This table contains calculated values of volume per atom, formation energy and lattice parameter c for 6 crystals of space group P-6m2. All calculations were done in VASP 6.6.1 using r2SCAN-L.

\begin{tabular}{lrrr}
\hline
crystal & volume per atom (Å³) & formation energy (eV/atom) & c (Å) \\
\hline
V2W3C5 & 10.1 & -0.20 & 13.86 \\
W3Mo2C5 & 10.5 & -0.21 & 14.21 \\
Ta2W3C5 & 10.9 & -0.24 & 14.33 \\
TiW3N4 & 10.1 & -0.65 & 11.55 \\
TiMo3N4 & 10.0 & -0.81 & 11.35 \\
TiTa3N4 & 10.7 & -1.20 & 11.51 \\
\hline
\end{tabular}

There is a tendency for the formation energy to be higher in crystals whose lattice parameter c is larger. One exception is Ta2W3C5. Its lattice parameter c is larger than that of V2W3C5 (14.33 Å against 13.86 Å), but its formation energy, -0.24 eV/atom, is lower than that of V2W3C5, -0.20 eV/atom. The mean formation energy is -0.89 eV/atom for the 3 crystals that contain titanium and -0.22 eV/atom for all other crystals in the table.